## Defect formation energy and maximum shift of a host atom for a set of point defects in crystals that contain titanium

Here you find 18 point defects in crystals that contain titanium. For each of them, the defect formation energy and maximum shift of a host atom were calculated with MACE-MPA-0 in MACE, and the table shows the results.

```
crystal	crystal structure	defect	defect formation energy (eV)	max. shift of a host atom (Å)
HfTi3Be4Si4	P2/m	C interstitial, cell of 25 atoms	0.997	0.3
HfTiPb2O6	P4mm	O interstitial, cell of 31 atoms	1.169	0.7
TiAl2	Cmmm	Al vacancy (site 1 of 3), cell of 35 atoms	1.604	0.1
Ti2NbN3	C2/m	N vacancy (site 3 of 4), cell of 23 atoms	1.700	0.1
Ti3Al8Mo	Imm2	Al vacancy (site 4 of 8), cell of 23 atoms	2.088	0.2
TiTaC2	R-3m	O interstitial, cell of 29 atoms	2.091	0.2
HfTi7Si8	Pm	Si vacancy (site 8 of 8), cell of 31 atoms	2.174	0.2
BaTiO3	R3m	Ti-on-Ba antisite, cell of 35 atoms	2.294	0.3
Ti3Co20B6	Fm-3m	Co interstitial, cell of 30 atoms	2.488	0.1
ZrHfTiN3	P3m1	Zr vacancy, cell of 23 atoms	2.646	0.1
TiTaMo2Si8	C222	Mo vacancy, cell of 23 atoms	3.176	0.1
Ti3GeO8	Cm	O vacancy (site 6 of 8), cell of 35 atoms	3.915	0.3
Ti2VCN2	P3m1	Ti vacancy (next to 6 N), cell of 23 atoms	4.004	0.1
Ti3NbN4	P4/mmm	C interstitial, cell of 33 atoms	4.539	0.8
ZrTi2GeO8	Cm	O vacancy (site 3 of 8), cell of 35 atoms	4.921	0.2
BaTi2PbO6	Imm2	O vacancy (site 3 of 3), cell of 29 atoms	4.956	0.1
Zr2HfTiO8	Immm	O vacancy (next to 1 Hf and 2 Zr), cell of 35 atoms	5.136	0.2
HfTiCN	R3m	Hf vacancy, cell of 27 atoms	5.194	0.1
```

If you sort the crystals by defect formation energy, the maximum shift of a host atom column shows no clear pattern. The 3 crystals that contain zirconium have a mean defect formation energy of 4.234 eV, the others one of 2.826 eV. Of all crystals in the table, the Hf vacancy in HfTiCN has the highest defect formation energy (5.194 eV), and the C interstitial in HfTi3Be4Si4 has the lowest defect formation energy (0.997 eV). In these calculations the defects are neutral, and the energies assume that atoms are exchanged with the pure elements.